Results on band gap, mean nearest-neighbour distance and lattice parameter c for crystals of space group R-3c

Calculations with SIESTA at the vdW-DF-cx level have now been completed for 11 crystals of space group R-3c, and the table gives their band gap, mean nearest-neighbour distance and lattice parameter c. Mean atomic masses were taken from the formulas, not from the calculations.

```
crystal  band gap (eV)  mean atomic mass (u)  mean nearest-neighbour distance (Å)   c (Å)
YAlO3             5.04                    33                                 1.96  12.647
AlInO3            1.99                    38                                 1.95  12.884
AlBiO3            2.35                    57                                 2.02  13.020
LaAlO3            3.84                    43                                 2.03  13.123
LaGaO3            3.48                    51                                 2.07  13.346
LiNbO3            2.40                    30                                 1.99  13.588
GaBO3             3.93                    26                                 1.51  14.187
ScBO3             4.34                    21                                 1.54  15.151
LuBO3             5.09                    47                                 1.56  16.073
CsSrF3            6.60                    56                                 2.52  16.262
LiNbSe3           0.00                    67                                 2.54  16.747
```

Across these crystals, mean atomic mass does not follow lattice parameter c in any obvious way. Among these crystals, LiNbSe3 has the largest lattice parameter c (16.747 Å) and YAlO3 the smallest (12.647 Å). On average, the lattice parameter c comes to 12.918 Å for the 4 crystals that contain aluminium, against 15.051 Å for the rest.